## Calculated shear modulus, Poisson's ratio and mean nearest-neighbour distance for crystals of two elements

This table collects calculated shear modulus, Poisson's ratio and mean nearest-neighbour distance for 17 crystals of two elements. The calculations used EAM and were carried out in LAMMPS. Mean atomic masses are taken from the chemical formulas, not from the calculations.

| crystal | structure | shear modulus (GPa) | Poisson's ratio | mean nearest-neighbour distance (Å) | mean atomic mass (u) |
|---|---|---|---|---|---|
| AlNi | P4/mmm | 67.6 | 0.316 | 2.4526 | 42.84 |
| CoCu | Cmmm | 61.2 | 0.309 | 2.4766 | 61.24 |
| Ni3Pd | R-3m | 59.6 | 0.327 | 2.5105 | 70.62 |
| AlMo2 | fluorite | 31.0 | 0.403 | 2.6274 | 72.96 |
| CoAg | P-3m1 | 47.1 | 0.350 | 2.5849 | 83.40 |
| CoAg | P4/nmm | 46.0 | 0.347 | 2.5871 | 83.40 |
| CoAg2 | CdI2 type | 46.9 | 0.342 | 2.7018 | 91.56 |
| ZrMo2 | cubic Laves | 89.7 | 0.326 | 2.8310 | 94.37 |
| NiPd3 | Cu3Au type | 53.2 | 0.368 | 2.7055 | 94.49 |
| AuPd4 | R-3m | 42.4 | 0.393 | 2.7540 | 124.53 |
| Ta7Cu6 | R-3m | 29.9 | 0.395 | 2.5955 | 126.76 |
| Ag5Pt3 | R-3m | 52.0 | 0.362 | 2.7776 | 140.57 |
| Ta8Pt | I4/mmm | 63.6 | 0.350 | 2.8453 | 182.52 |
| TaW3 | P2/m | 130.5 | 0.297 | 2.7400 | 183.12 |
| TaW5 | Cmmm | 139.4 | 0.293 | 2.7439 | 183.36 |
| ZrPt8 | I4/mmm | 30.2 | 0.430 | 2.7620 | 183.54 |
| AuPt | CsCl type | 32.6 | 0.431 | 2.8091 | 196.03 |

Ranked by Poisson's ratio, the crystals largely fall in the reverse order in shear modulus, but the match is not exact. One exception is NiPd3 compared with CoAg (P4/nmm). Its Poisson's ratio of 0.368 exceeds the 0.347 of CoAg (P4/nmm), while its shear modulus of 53.2 GPa is higher than the 46.0 GPa of CoAg (P4/nmm). Averaged over the 4 crystals that contain tantalum, the shear modulus is 90.8 GPa. For the rest of the table the mean is 50.7 GPa. TaW5 shows the highest shear modulus in the table (139.4 GPa). The lowest shear modulus belongs to Ta7Cu6 (29.9 GPa).